Using UPET 0.3.1 at the PET-OMat-S+D3(BJ) level, we obtained the density and mean nearest-neighbour distance of 12 crystals of space group R3 that contain oxygen, as listed below. The column of mean atomic masses follows from the composition alone and required no calculation.

```
crystal    mean atomic mass (u)  density (g/cm³)  mean nearest-neighbour distance (Å)
Li2ZrSO6                  23.32              4.2                                 1.77
HfZn2GeO6                 47.79              7.3                                 1.96
ScGaIn2O6                 44.03              6.1                                 2.04
YGaIn2O6                  48.43              6.4                                 2.07
Li2ZrSeO6                 28.01              4.7                                 1.87
AlInSn2O6                 47.52              6.3                                 2.01
TaNbAg2O6                 58.56              7.9                                 2.04
TiZn2SnO6                 39.33              6.0                                 1.96
Li7BiO6                   25.25              4.3                                 1.91
Li7NbO6                   16.96              3.1                                 1.90
Li2ZrTeO6                 32.87              5.1                                 1.96
Li2HfWO6                  47.22              7.3                                 1.96
```

The density ranges from 3.1 g/cm³ for Li7NbO6 to 7.9 g/cm³ for TaNbAg2O6. Crystals with a higher mean atomic mass tend to have a higher density as well. For YGaIn2O6 and Li2HfWO6, the trend does not hold: the mean atomic mass is 48.43 u for YGaIn2O6 and 47.22 u for Li2HfWO6, whereas the density is 6.4 g/cm³ and 7.3 g/cm³, respectively, so the density of YGaIn2O6 is lower. In the comparison between YGaIn2O6 and Li2HfWO6, the heavier atoms of YGaIn2O6 are more than offset by the room they take up: 12.477 Å³ per atom against 10.723 Å³. Density being mean atomic mass divided by volume per atom, YGaIn2O6 is the less dense crystal. The 6 crystals that contain lithium have a mean density of 4.8 g/cm³, compared with 6.7 g/cm³ for the rest.